### Crystals of space group I4/m: minimum direct gaps

In this exercise we work with 8 crystals of space group I4/m, whose minimum direct gaps were computed at the LDA level in VASP. All geometries come from an earlier relaxation with r2SCAN. Mean atomic masses need no calculation of this kind, since they follow from the formula.

| crystal | minimum direct gap (eV) | mean atomic mass (u) |
|---|---|---|
| ZrSnPb2O6 | 2.33 | 72.03 |
| Sr2HfPbO6 | 2.42 | 65.69 |
| Sr2ZrTiO6 | 2.60 | 41.03 |
| Ba2CaWO6 | 2.77 | 59.46 |
| Sr2TiSnO6 | 3.03 | 43.78 |
| Sr2ZrSnO6 | 4.09 | 48.12 |
| Sr2HfSnO6 | 4.10 | 56.84 |
| Ca2ZrSnO6 | 4.21 | 38.61 |

If the rows are compared pairwise, the one with the larger minimum direct gap usually has the lower mean atomic mass. Sr2HfSnO6 runs against this trend. Its minimum direct gap is larger than that of Sr2ZrTiO6 (4.10 eV against 2.60 eV), yet its mean atomic mass is higher (56.84 u against 41.03 u). Splitting the table helps. For the 5 crystals that contain tin, the mean minimum direct gap is 3.55 eV, and for the remaining ones it is 2.60 eV.